### Table of energy above the bulk and work function for sheets that contain tellurium

The table lists the energy above the bulk and work function of 16 sheets that contain tellurium, calculated with PBE+D3(BJ) in GPAW.

| crystal | form | energy above the bulk (J/m²) | work function (eV) |
|---|---|---|---|
| Sn2TeSe2S | 2 layers | 0.365 | 5.349 |
| ZrSnTe4 | single layer | 0.446 | 5.145 |
| Hf2TiTe3Se3 | 2 layers | 0.510 | 4.904 |
| NbAlTe4 | 2 layers | 0.522 | 4.991 |
| VAlTe4 | single layer | 0.527 | 4.904 |
| CeTe3 | 2 layers | 0.549 | 4.576 |
| HfTe2 | 4 layers | 0.551 | 4.756 |
| ZrHfVTe6 | single layer | 0.555 | 4.872 |
| WTe2 | single layer | 0.574 | 4.354 |
| HfVTe4 | single layer | 0.590 | 4.810 |
| ZrTe2 | 2 layers | 0.602 | 4.883 |
| ZrTiTe4 | 2 layers | 0.637 | 4.885 |
| VTe2 | 2 layers | 0.656 | 4.577 |
| Pt3Te2 | 2 layers | 0.782 | 3.757 |
| PtTe | 3 layers | 0.993 | 4.531 |
| IrTe2 | 2 layers | 1.100 | 4.818 |

- No crystal in the table has an energy above the bulk above that of IrTe2, which is 1.100 J/m², and none has one below that of Sn2TeSe2S, which is 0.365 J/m².
- Crystals with a larger work function tend to have a lower energy above the bulk, though not without exception.
- The trend does not hold for ZrTiTe4 and CeTe3. Although ZrTiTe4 has the larger work function, 4.885 eV compared with 4.576 eV, its energy above the bulk of 0.637 J/m² is higher than that of CeTe3, 0.549 J/m².
- HfTe2 and IrTe2 almost share a work function (4.756 eV, 4.818 eV), while their energy above the bulk values, 0.551 J/m² and 1.100 J/m², lie clearly apart.